So what's in the table: 8 point defects in crystals that contain bismuth, with maximum gap near the Fermi level and maximum atomic spin moment for each, worked out using r2SCAN in VASP.

| crystal | crystal structure | defect | max. gap near the Fermi level (eV) | max. spin moment of an atom (μB) |
|---|---|---|---|---|
| KBiS2 | R-3m | Bi vacancy, cell of 27 atoms | 1.993 | 0.1 |
| ScAl2BiO6 | R3 | Sn-doped, cell of 40 atoms | 1.507 | 0.4 |
| Bi2O3 | P31c | Ge-doped, cell of 40 atoms | 1.150 | 0.3 |
| LiBiO3 | R3c | Hf-doped, cell of 40 atoms | 1.191 | 0.1 |
| Li2NbBiO6 | R3 | Hf-doped, cell of 40 atoms | 1.904 | 0.1 |
| BiSbO4 | Cmmm | Cl-doped, cell of 24 atoms | 1.080 | 0.3 |
| Al4Bi2O9 | Pbam | Bi vacancy, cell of 29 atoms | 3.363 | 0.5 |
| BiVO4 | I4_1/a | middle pair of Cl dopants, cell of 24 atoms | 1.474 | 1.0 |

Sorting by maximum gap near the Fermi level doesn't put maximum atomic spin moment in any recognisable order here.